### Calculated volume per atom and lattice parameter c of crystals of space group P4/nmm

Here we collect calculated volume per atom and lattice parameter c for 6 crystals of space group P4/nmm. The calculations used SOGGA11 and were run in VASP 6.6.1.

| crystal | volume per atom (Å³) | c (Å) |
|---|---|---|
| ScAlN2 | 9.981 | 8.44 |
| ScGaN2 | 10.508 | 8.57 |
| ScInN2 | 12.125 | 9.19 |
| Lu2BiN | 22.378 | 8.90 |
| Lu2BiP | 29.565 | 9.68 |
| Lu2BiAs | 31.178 | 9.91 |

Crystals with a larger volume per atom mostly have a larger lattice parameter c as well, though this is a tendency and not a strict rule. Lu2BiN and ScInN2 go against this trend. Lu2BiN has the larger volume per atom of the two (22.378 Å³ against 12.125 Å³), yet its lattice parameter c (8.90 Å) is smaller than that of ScInN2 (9.19 Å).